Computed elastic constant C44, longitudinal speed of sound, Poisson's ratio and isotopically pure lattice thermal conductivity at 300 K for crystals that contain indium

This table gives calculated elastic constant C44, longitudinal speed of sound, Poisson's ratio and isotopically pure lattice thermal conductivity at 300 K for 10 crystals that contain indium. The calculations used PET-MAD-S 1.6 and were run in UPET.

```
crystal             C44 (GPa)  longitudinal speed of sound (km/s)  Poisson's ratio  lattice thermal conductivity at 300 K, single isotopes (W/(m K))
In2CdO4 (spinel)        61.04                               5.401           0.3635                                                                13
ScInN2 (R3m)            39.07                               6.217           0.3399                                                                63
ScIn5N6 (P3m1)          49.17                               5.744           0.3296                                                                55
MgIn2O4 (spinel)        76.89                               6.284           0.3173                                                                25
Al2GaIn2N5 (R3m)        68.32                               7.137           0.2911                                                                64
GaIn5P6 (P3m1)          27.44                               4.883           0.2890                                                                38
GaIn6Sb7 (R3m)          19.28                               3.614           0.2888                                                                11
Al2GaInSb4 (P-4m2)      32.41                               4.062           0.2801                                                                16
Ga2InBi2As (I-4m2)      31.38                               3.339           0.2735                                                                 5
Lu2InN3 (P-3m1)         88.51                               5.459           0.2388                                                                19
```

Of all entries, Lu2InN3 has the highest elastic constant C44 (88.51 GPa) and GaIn6Sb7 the lowest elastic constant C44 (19.28 GPa). Crystals with a higher elastic constant C44 tend to have a higher longitudinal speed of sound as well.

In2CdO4 and ScInN2 run the other way. The elastic constant C44 of In2CdO4, at 61.04 GPa, is higher than the 39.07 GPa of ScInN2, yet the longitudinal speed of sound of In2CdO4 is lower, at 5.401 km/s against 6.217 km/s. The mean elastic constant C44 is 35.77 GPa among the 5 crystals that contain gallium and 62.94 GPa among the others.